**Calculated density and volume per atom across crystals of space group C2/m**

We run VASP with PBEsol on 11 crystals of space group C2/m and report their calculated density and volume per atom in the table. The formula alone fixes the mean atomic mass, so the calculations do not affect it.

```
crystal     density (g/cm³)  mean atomic mass (u)  volume per atom (Å³)
In2Ni3Sn2             8.735                 91.88                  17.5
Ag2BiPS4              6.381                 72.99                  19.0
Hf2W3Si10             9.212                 79.29                  14.3
Na6ZnGa2              2.443                 38.09                  25.9
Ta5VC6               13.338                 85.65                  10.7
Ti2WMoC4              8.789                 52.95                  10.0
ZrHfTi2N4             8.352                 52.68                  10.5
GaInAu2O4            10.044                 80.31                  13.3
Hf3Nb3C2N4           11.121                 74.52                  11.1
Sc5Al2Sb7             5.504                 80.79                  24.4
AlIn3S4               4.605                 62.46                  22.5
```

Of all entries, Na6ZnGa2 has the largest volume per atom, at 25.9 Å³, and Ti2WMoC4 has the smallest, at 10.0 Å³. Crystals with a larger volume per atom mostly have a lower density. Hf2W3Si10 and ZrHfTi2N4 run against this tendency: Hf2W3Si10 has the larger volume per atom of the two (14.3 Å³ against 10.5 Å³), yet its density, 9.212 g/cm³, is higher than that of ZrHfTi2N4, 8.352 g/cm³. The heavier atoms of Hf2W3Si10 explain why it is denser than ZrHfTi2N4 despite its larger volume per atom: the mean atomic mass is 79.29 u for Hf2W3Si10 and 52.68 u for ZrHfTi2N4. Averaged over the 3 crystals that contain carbon, the volume per atom comes to 10.6 Å³, against 18.4 Å³ for the rest. Compare Ta5VC6 and ZrHfTi2N4: the volume per atom is almost equal (10.7 Å³, 10.5 Å³), whereas the density differs clearly (13.338 g/cm³, 8.352 g/cm³).